This table holds calculated values of the minimum direct gap and energy above the bulk for 7 single layers. The calculations were done in GPAW at the PBE+D3 level.

```
crystal   minimum direct gap (eV)  energy above the bulk (J/m²)
CdIBr                         2.6                          0.20
GaS                           2.6                          0.26
Ga2SeS                        2.2                          0.27
AlGaTe2                       2.1                          0.25
InSe                          1.6                          0.28
SnSe2                         1.1                          0.31
Sb2TeSe2                      1.0                          0.35
```

The mean minimum direct gap is 1.5 eV among the 4 crystals that contain selenium and 2.4 eV among the rest. There is a general tendency for the minimum direct gap to be smaller in crystals whose energy above the bulk is higher. An exception appears with GaS and AlGaTe2. The minimum direct gap of GaS is larger (2.6 eV, against 2.1 eV for AlGaTe2), even though GaS has the higher energy above the bulk (0.26 J/m², against 0.25 J/m²).